Comparison of crystals of space group Amm2 that contain phosphorus by density and mean nearest-neighbour distance

The table lists density and mean nearest-neighbour distance for 10 crystals of space group Amm2 that contain phosphorus, calculated with PBEsol in VASP. The mean atomic mass is not a calculated result. It follows from the formula.

```
crystal	density (g/cm³)	mean atomic mass (u)	mean nearest-neighbour distance (Å)
AlIn3Sb3P	5.164	96	2.6157
In4AsP3	4.990	78	2.5565
Ta2NbP3	9.768	91	2.5201
Ta2Nb2WMoP6	9.313	84	2.4767
Ga2In2SbP3	4.903	73	2.4633
Al4AsP3	2.719	34	2.3793
Ga4AsP3	4.481	56	2.3639
Ta3P2C	11.019	103	2.2472
B4AsP3	3.635	26	1.9660
Al2GaBP3N	3.227	30	1.9624
```

- At the top in density stands Ta3P2C with 11.019 g/cm³, at the bottom Al4AsP3 with 2.719 g/cm³.
- As a rule, where the density is higher, the mean atomic mass is higher too.
- Compare B4AsP3 with Al4AsP3: the density of B4AsP3 is higher at 3.635 g/cm³ (against 2.719 g/cm³), but its mean atomic mass of 26 u is lower than the 34 u of Al4AsP3.
- Al4AsP3 is less dense than B4AsP3 even with heavier atoms, because its atoms take up more room (21.1 Å³ against 12.1 Å³). Density divides mean atomic mass by volume per atom, and here the volume term wins.
- Crystals that contain tantalum (3 in the table) average 10.033 g/cm³ in density, against 4.160 g/cm³ for the others.